# Minimum direct gap and ionisation energy of films with (110) faces from calculation

The following table gives calculated values of minimum direct gap and ionisation energy for 9 films with (110) faces. The calculations were carried out in VASP 6.6.1 at the rSCAN level. The crystal structures were taken from an earlier relaxation with r2SCAN.

| crystal | crystal structure | film | minimum direct gap (eV) | ionisation energy (eV) |
|---|---|---|---|---|
| Si(110) | Ia-3 | 9.3 Å, H-capped | 0.762 | 4.72 |
| CdO(110) | zinc blende | 5.4 Å | 1.013 | 5.74 |
| MgSe(110) | zinc blende | 12.6 Å | 3.342 | 6.55 |
| KCl(110) | rock salt | 8.8 Å | 5.083 | 6.15 |
| BeSe(110) | zinc blende | 14.6 Å | 3.345 | 6.26 |
| Al4CO4(110) | Cmc2_1 | 9.6 Å | 0.319 | 4.21 |
| SrCaPCl(110) | P4/mmm | 15.2 Å | 0.918 | 3.49 |
| ZnCu2GeSe2S2(110) | Pmn2_1 | 10.0 Å | 1.262 | 5.11 |
| ZrSnS4(110) | Imma | 7.7 Å | 1.158 | 6.49 |

Crystals with a larger minimum direct gap tend to have a higher ionisation energy as well, although the trend is not strict. One pair that departs from this trend is KCl(110) and MgSe(110). Although the minimum direct gap of KCl(110) is larger (5.083 eV compared with 3.342 eV), its ionisation energy of 6.15 eV is lower than the 6.55 eV found for MgSe(110). At the upper end of the ionisation energy values stands MgSe(110) with 6.55 eV, and at the lower end stands SrCaPCl(110) with 3.49 eV.